# Crystals that contain strontium and their calculated maximum zone-centre phonon frequency without LO shift and Debye temperature

The maximum zone-centre phonon frequency without LO shift and Debye temperature of the 15 crystals that contain strontium in the following table are calculated values, obtained with PBEsol as implemented in GPAW 26.7.0.

| crystal | structure | max. phonon at Γ, no LO shift (cm⁻¹) | elastic Debye temperature (K) |
|---|---|---|---|
| SrCd | CsCl type | 106.22 | 185.14 |
| CsSrI3 | cubic perovskite | 146.38 | 116.01 |
| Sr2AsBr | R-3m | 157.28 | 216.71 |
| SrMg | CsCl type | 170.77 | 218.66 |
| SrCl2 | fluorite | 181.29 | 240.95 |
| SrS | rock salt | 185.32 | 336.32 |
| Sr4SeS3 | Pm-3m | 200.65 | 315.44 |
| CsSrCl3 | Cmcm | 227.76 | 159.77 |
| Sr3BiN | Pm-3m | 234.36 | 283.50 |
| SrMgS2 | P4/mmm | 305.33 | 404.70 |
| SrMgO2 | P4/mmm | 479.75 | 566.99 |
| SrPbO3 | cubic perovskite | 625.74 | 391.07 |
| SrTi2PbO6 | Pmm2 | 720.02 | 481.85 |
| Sr2SnPbO6 | Fm-3m | 771.05 | 435.39 |
| SrCaH4 | Pmc2_1 | 1102.76 | 457.45 |

At one end of the range stands SrCaH4, whose maximum zone-centre phonon frequency without LO shift of 1102.76 cm⁻¹ is the highest in the table, and at the other end SrCd, with 106.22 cm⁻¹. There is a general tendency for the maximum zone-centre phonon frequency without LO shift to be higher in crystals whose Debye temperature is higher. SrMg and CsSrCl3 go against this: SrMg has the higher Debye temperature of the two (218.66 K against 159.77 K), yet its maximum zone-centre phonon frequency without LO shift is lower (170.77 cm⁻¹ against 227.76 cm⁻¹).